### Net spin moments per atom for a set of crystals that contain palladium

The table lists the net spin moments per atom of 10 crystals that contain palladium, calculated with PBEsol in FLEUR. Structural relaxation was carried out earlier with a separate method, PBE. The calculations do not provide the mean atomic mass. It is obtained from the formula of each crystal.

| crystal | net moment per atom (μB) | mean atomic mass (u) |
|---|---|---|
| V3Hg8Pd (P4/mmm) | 0.8 | 155.3 |
| FeAuPd6 (P4/mmm) | 0.6 | 111.4 |
| MnCoPdPt (P4mm) | 1.4 | 103.8 |
| CoPd (WC type) | 1.1 | 82.7 |
| MnCoPd2 (Pmmm) | 1.6 | 81.7 |
| Co3Pd2 (R-3m) | 1.2 | 77.9 |
| Fe3Pd (Cu3Au type) | 2.1 | 68.5 |
| TiFe2Pd (P4mm) | 1.1 | 66.5 |
| Co2Ni4Pd (R-3m) | 0.9 | 65.6 |
| Mn6FePd (Pm-3) | 0.6 | 61.5 |

For these crystals, knowing the net spin moment per atom says little about the mean atomic mass.